For 11 crystals that contain gallium, Young's modulus and elastic constant C13 were computed with LDA, using GPAW 26.7.0, and are collected below. Unlike the other columns, the mean atomic mass was not obtained from the calculations. It follows from the formula.

```
crystal    structure  Young's modulus (GPa)  mean atomic mass (u)  C13 (GPa)
GaCu2BSe4        I-4                  107.9                    65         75
AlGa2Sb3        P3m1                   82.0                    89         29
GaInP2         P-4m2                  107.4                    62         63
AlGa2P3         P3m1                  129.0                    43         48
LiGaSe2        I-42d                   46.6                    59         38
GaInAsP          R3m                   98.2                    73         40
AlGa2As3        P3m1                  109.3                    65         39
GaTlSe2       I4/mcm                   48.6                   108         24
GaAlP2          P3m1                  123.6                    40         46
AlGaInAs3       P3m1                   94.3                    73         38
GaB2SbAs2      I-4m2                  182.7                    60         66
```

Sorting by elastic constant C13 roughly sorts by Young's modulus as well, with a higher elastic constant C13 usually meaning a higher Young's modulus. An exception is GaCu2BSe4 against AlGa2P3. Its elastic constant C13 is higher (75 GPa against 48 GPa), yet its Young's modulus is lower (107.9 GPa against 129.0 GPa). One more exception: GaInP2 has a higher elastic constant C13 than AlGa2As3 (63 GPa against 39 GPa), and yet its Young's modulus of 107.4 GPa is lower than AlGa2As3's 109.3 GPa.